# Crystals that contain silicon: maximum atomic spin moment and formation energy

For 8 crystals that contain silicon I calculated maximum atomic spin moment and formation energy with PBE. The runs were done in VASP 6.6.1, and the results are in the table.

| crystal | max. spin moment of an atom (μB) | formation energy (eV/atom) |
|---|---|---|
| Y3Ni6Si2 (Im-3m) | 0.0 | -0.66 |
| Nb4Cr2Si5 (Ibam) | 0.3 | -0.52 |
| V4Ni4Si7 (I4/mmm) | 0.3 | -0.51 |
| V9Co4NiSi8 (Immm) | 0.0 | -0.51 |
| MgNi6Si6 (P6/mmm) | 0.0 | -0.42 |
| CrFe12Si3 (Pm-3m) | 2.6 | -0.23 |
| VSi2BiS2 (P4mm) | 1.0 | -0.08 |
| Rb5MnSi2 (P6_3/mmc) | 3.8 | 0.29 |

Sorting by maximum atomic spin moment roughly sorts by formation energy as well, with a larger maximum atomic spin moment usually meaning a higher formation energy. Nb4Cr2Si5 goes against this: its maximum atomic spin moment is larger than that of MgNi6Si6 (0.3 μB against 0.0 μB), yet its formation energy is lower (-0.52 eV/atom against -0.42 eV/atom).